**Crystals that contain tin: volume per atom, density and shear modulus**

We calculated the volume per atom, density and shear modulus of 15 crystals that contain tin with MACE-MPA-0, using MACE 0.3.16. The table collects the results.

```
crystal       structure  volume per atom (Å³)  density (g/cm³)  shear modulus (GPa)
SnSiO4             Cmmm                  10.2              5.7                  130
Fe4Si3Sn             R3                  12.4              7.2                   84
Sr2HfSnO6          C2/m                  13.8              6.9                   81
YMn6Si3Ge2Sn      P-6m2                  14.6              6.7                   78
SnC3O8               C2                   9.9              4.0                   53
Fe3Sn             Fm-3m                  13.7              8.7                   50
Si5Sn              P3m1                  22.8              3.1                   36
Si4Ge2SnC            Cm                  20.1              4.0                   34
Sn5C3             P-43m                  20.4              6.4                   31
SiGe4Sn3C2           Cm                  20.9              5.6                   28
Si3Ge3SnC            Cm                  19.7              4.6                   25
HfSn3Se4S4         R-3m                  26.0              5.2                   19
ScSi4Sn3          Pm-3m                  21.9              4.9                   17
In7Au4Sn          P-43m                  25.1              9.4                   17
Au10SnBi             C2                  19.5             16.3                   10
```

Crystals with a higher shear modulus mostly have a smaller volume per atom. Au10SnBi and Si5Sn are one counterexample. The shear modulus of Si5Sn (36 GPa) is higher than that of Au10SnBi (10 GPa), but the volume per atom of Si5Sn (22.8 Å³) is larger than that of Au10SnBi (19.5 Å³).